**Overview of outward shift of the neighbours and defect formation energy in arsenic vacancies**

The outward shift of the neighbours and defect formation energy shown here for 12 arsenic vacancies come from PBE calculations run in VASP 6.6.1.

| crystal | crystal structure | defect | mean outward shift of neighbours (Å) | defect formation energy (eV) |
|---|---|---|---|---|
| BaPd2As2 | I4/mmm | As vacancy, cell of 24 atoms | 0.49 | 0.9 |
| Sr2TlAsI2 | P-6m2 | As vacancy, +0.75% biaxial strain in the (0001) plane, cell of 23 atoms | 0.25 | 2.1 |
| In2SbAs | P-4m2 | As vacancy, cell of 31 atoms | 0.05 | 2.1 |
| TaWAs4 | Cm | As vacancy (next to 3 As, 2 Ta and 3 W), cell of 35 atoms | 0.02 | 1.9 |
| Al2GaAs2P | P3m1 | As vacancy (next to 3 Al and 1 Ga), +1.5% biaxial strain in the (0001) plane, cell of 23 atoms | -0.13 | 3.7 |
| In2AsP | R3m | As vacancy (site 1 of 2), cell of 31 atoms | -0.15 | 2.2 |
| Al3GaAs2P2 | Pmm2 | As vacancy (next to 4 Al), cell of 31 atoms | -0.19 | 3.8 |
| Al3In3As5P | Pmm2 | As vacancy (site 3 of 5), cell of 23 atoms | -0.19 | 2.1 |
| Al4AsP3 | Amm2 | As vacancy, −1% biaxial strain in the (001) plane, cell of 31 atoms | -0.19 | 3.6 |
| Al4As3P | Cm | As vacancy (site 4 of 4), cell of 31 atoms | -0.20 | 3.9 |
| Al4GaAs5 | R3m | As vacancy (site 2 of 5), cell of 29 atoms | -0.25 | 3.8 |
| Al6SbAs5 | P3m1 | As vacancy (site 2 of 5), cell of 35 atoms | -0.47 | 3.5 |

Defect formation energy ranges from 0.9 eV for the As vacancy in BaPd2As2 to 3.9 eV for the As vacancy in Al4As3P. Defect formation energy and outward shift of the neighbours tend to move in opposite directions here: a larger outward shift of the neighbours mostly comes with a lower defect formation energy. One exception is the As vacancy in Al3GaAs2P2: its outward shift of the neighbours is larger than that of the As vacancy in Al6SbAs5 (-0.19 Å against -0.47 Å), yet its defect formation energy is higher (3.8 eV against 3.5 eV). Defect formation energy averages 3.5 eV among the 7 crystals that contain aluminium and 1.8 eV among the others. The defects are neutral, and their energies are for atoms exchanged with the pure elements.